# Calculated maximum zone-centre phonon frequency without LO shift, volume per atom and minimum optical phonon frequency for crystals of space group Imm2

This report covers 9 crystals of space group Imm2. Their maximum zone-centre phonon frequency without LO shift, volume per atom and minimum optical phonon frequency were obtained from PET-MAD-S 1.6 calculations carried out with UPET 0.3.1.

```
crystal      max. phonon at Γ, no LO shift (cm⁻¹)  volume per atom (Å³)  min. optical phonon at Γ (cm⁻¹)
SnPb2SeS2                                   201.1                  27.0                             -123
HfNbWN3                                     619.1                  10.9                              -95
SnPb2TeSe2                                  120.5                  30.8                              -86
Zn3Cd2TeSe4                                 219.4                  26.2                               33
Mg3Te2Se                                    285.8                  31.1                               52
Al3In2As3P2                                 417.7                  24.0                               53
AlGaTlP3                                    423.6                  22.6                               58
Zn2BeS3                                     549.9                  17.7                               98
Zr2HfTiN4                                   659.0                  11.3                              155
```

Most crystals with a larger volume per atom show a lower maximum zone-centre phonon frequency without LO shift, but this holds as a tendency rather than a rule. Compare Mg3Te2Se with SnPb2SeS2. Although Mg3Te2Se has a larger volume per atom (31.1 Å³ versus 27.0 Å³), its maximum zone-centre phonon frequency without LO shift is higher (285.8 cm⁻¹ versus 201.1 cm⁻¹). In the volume per atom column the two ends are Mg3Te2Se and HfNbWN3: Mg3Te2Se has the largest volume per atom with 31.1 Å³, and HfNbWN3 the smallest volume per atom with 10.9 Å³. In the phonon table, a negative frequency stands for an imaginary one. Where one appears, the structure is not stable in this form.